For 18 crystals that contain vanadium, we calculated the volume per atom and density using MACE-MPA-0+D3(BJ) as implemented in MACE 0.3.16, and the results are collected here. The mean atomic mass comes from the formula alone and needs no calculation.

```json
[
  {"crystal": "TaVSe5", "structure": "Pm", "volume per atom (Å³)": 27.0, "density (g/cm³)": 5.5, "mean atomic mass (u)": 89.5},
  {"crystal": "VCu3Se2S2", "structure": "Cmm2", "volume per atom (Å³)": 19.7, "density (g/cm³)": 4.9, "mean atomic mass (u)": 58.0},
  {"crystal": "Cs2SrV4O12", "structure": "P4/mmm", "volume per atom (Å³)": 19.2, "density (g/cm³)": 3.4, "mean atomic mass (u)": 39.4},
  {"crystal": "VReTeS3", "structure": "Pmn2_1", "volume per atom (Å³)": 19.1, "density (g/cm³)": 6.7, "mean atomic mass (u)": 76.8},
  {"crystal": "TaVO5", "structure": "I4mm", "volume per atom (Å³)": 17.4, "density (g/cm³)": 4.3, "mean atomic mass (u)": 44.6},
  {"crystal": "MgTaVO6", "structure": "Amm2", "volume per atom (Å³)": 16.2, "density (g/cm³)": 4.0, "mean atomic mass (u)": 39.1},
  {"crystal": "VAg3O4", "structure": "I-42m", "volume per atom (Å³)": 15.6, "density (g/cm³)": 5.8, "mean atomic mass (u)": 54.8},
  {"crystal": "KVF3", "structure": "cubic perovskite", "volume per atom (Å³)": 14.8, "density (g/cm³)": 3.3, "mean atomic mass (u)": 29.4},
  {"crystal": "Sr2VBiO6", "structure": "I4/m", "volume per atom (Å³)": 14.0, "density (g/cm³)": 6.3, "mean atomic mass (u)": 53.1},
  {"crystal": "NbVO5", "structure": "Cm", "volume per atom (Å³)": 13.5, "density (g/cm³)": 3.9, "mean atomic mass (u)": 32.0},
  {"crystal": "TaVO5", "structure": "Cm", "volume per atom (Å³)": 13.2, "density (g/cm³)": 5.6, "mean atomic mass (u)": 44.6},
  {"crystal": "VAsO5", "structure": "Pmn2_1", "volume per atom (Å³)": 13.1, "density (g/cm³)": 3.7, "mean atomic mass (u)": 29.4},
  {"crystal": "V2O5", "structure": "Pmmn", "volume per atom (Å³)": 13.1, "density (g/cm³)": 3.3, "mean atomic mass (u)": 26.0},
  {"crystal": "VP2O7", "structure": "P2_1", "volume per atom (Å³)": 12.9, "density (g/cm³)": 2.9, "mean atomic mass (u)": 22.5},
  {"crystal": "TaVO5", "structure": "P2_1/m", "volume per atom (Å³)": 12.2, "density (g/cm³)": 6.1, "mean atomic mass (u)": 44.6},
  {"crystal": "VGaC2", "structure": "P3m1", "volume per atom (Å³)": 11.7, "density (g/cm³)": 5.1, "mean atomic mass (u)": 36.2},
  {"crystal": "TiVO4", "structure": "Pmn2_1", "volume per atom (Å³)": 11.5, "density (g/cm³)": 3.9, "mean atomic mass (u)": 27.1},
  {"crystal": "VOF", "structure": "R-3", "volume per atom (Å³)": 10.7, "density (g/cm³)": 4.4, "mean atomic mass (u)": 28.6}
]
```

- The density and the mean atomic mass broadly rise together: where the density is higher, the mean atomic mass is mostly higher.
- An exception appears for VOF and Cs2SrV4O12, where VOF has the higher density (4.4 g/cm³ against 3.4 g/cm³) but a lower mean atomic mass (28.6 u against 39.4 u).
- Although its atoms are heavier, Cs2SrV4O12 is the less dense of the two because they take up more room, with a volume per atom of 19.2 Å³ against 10.7 Å³ for VOF.
- With almost equal densities of 5.5 g/cm³ and 5.6 g/cm³, TaVSe5 and TaVO5 (Cm) still differ clearly in mean atomic mass: 89.5 u against 44.6 u.